# Worked example: density of states near the Fermi level, substitution energy and change in volume per atom for tin-doped crystals

The table lists 10 tin-doped crystals together with their density of states near the Fermi level, substitution energy and change in volume per atom. All values were calculated with PBEsol in VASP 6.6.1.

```
crystal     crystal structure                                                                defect  DOS within 0.4 eV of the Fermi level (states/eV per atom)  substitution energy (eV)  change in volume (%)
Hf4CN3                  Pm-3m                                            Sn-doped, cell of 32 atoms                                                        0.3                       6.5                   2.0
HfTi3C2N2              P4/mmm                                            Sn-doped, cell of 32 atoms                                                        0.3                       6.0                   2.0
InPd                     R-3m                                            Sn-doped, cell of 32 atoms                                                        0.4                       0.1                   0.1
TaW3Si8                  Cmmm                                            Sn-doped, cell of 36 atoms                                                        0.2                       2.1                   1.9
NbCoSb           half-Heusler                                            Sn-doped, cell of 24 atoms                                                        1.2                      -0.4                   0.0
Cu2Sb                  P4/nmm                                            Sn-doped, cell of 24 atoms                                                        0.3                      -0.1                  -0.2
Ti2CuS4                spinel                                            Sn-doped, cell of 28 atoms                                                        0.4                       2.8                   2.3
TiPdGe                  P-62m                                            Sn-doped, cell of 27 atoms                                                        0.6                       0.8                   2.0
Al3Pt2                  P-3m1  Sn-doped, −0.8% biaxial strain in the (0001) plane, cell of 45 atoms                                                        0.2                       1.3                   0.6
Mg16ScAl12              I-43m                                            Sn-doped, cell of 29 atoms                                                        0.4                       0.0                   0.8
```

The largest change in volume per atom in the table belongs to Sn-doped Ti2CuS4, at 2.3 %. The smallest belongs to Sn-doped Cu2Sb, at -0.2 %. Next we compare the substitution energy with the change in volume per atom. Crystals with a higher substitution energy mostly have a larger change in volume per atom as well. An exception to the trend: Sn-doped Hf4CN3 has a higher substitution energy than Sn-doped Ti2CuS4 (6.5 eV against 2.8 eV), but a smaller change in volume per atom (2.0 % against 2.3 %). We now average the change in volume per atom over two groups. For the 3 crystals that contain titanium, the mean is 2.1 %. For all others it is 0.7 %.

Two conventions apply. The defects are neutral. Their energies are for atoms exchanged with the pure elements.